The rows hold 11 crystals of space group I4/mmm. Their effective hole mass, effective electron mass and band gap are calculated values, obtained with r2SCAN in VASP 6.6.1. PBEsol was used for the relaxation that preceded these calculations. Unlike the other values, mean atomic mass is taken directly from the formula.

<table>
<tr><th>crystal</th><th>hole mass (mₑ)</th><th>electron mass (mₑ)</th><th>band gap (eV)</th><th>mean atomic mass (u)</th></tr>
<tr><td>Li3PO4</td><td>1.43</td><td>1.04</td><td>3.204</td><td>14</td></tr>
<tr><td>Li2PdH4</td><td>1.32</td><td>0.35</td><td>1.533</td><td>18</td></tr>
<tr><td>Li3AsO4</td><td>1.37</td><td>0.98</td><td>1.931</td><td>20</td></tr>
<tr><td>Li3SbO4</td><td>1.28</td><td>0.62</td><td>2.456</td><td>26</td></tr>
<tr><td>Li2PtH4</td><td>1.26</td><td>0.36</td><td>2.158</td><td>30</td></tr>
<tr><td>Ca2ZnN2</td><td>0.80</td><td>1.20</td><td>0.963</td><td>35</td></tr>
<tr><td>Na2PtH4</td><td>2.41</td><td>0.55</td><td>2.522</td><td>35</td></tr>
<tr><td>Mg2CdPbF8</td><td>2.65</td><td>1.89</td><td>4.318</td><td>43</td></tr>
<tr><td>Ba3Zr2S7</td><td>0.80</td><td>0.27</td><td>0.742</td><td>68</td></tr>
<tr><td>Pb3Te2S</td><td>0.13</td><td>0.19</td><td>0.454</td><td>151</td></tr>
<tr><td>Pb5Te4S</td><td>0.12</td><td>0.22</td><td>0.562</td><td>158</td></tr>
</table>

Band gap and effective electron mass go together, as a rule. A larger band gap mostly comes with a larger effective electron mass. Compare Na2PtH4 with Ca2ZnN2. The band gap is 2.522 eV for Na2PtH4 and 0.963 eV for Ca2ZnN2. The effective electron mass is 0.55 mₑ and 1.20 mₑ. So Na2PtH4 has the larger band gap and yet the smaller effective electron mass.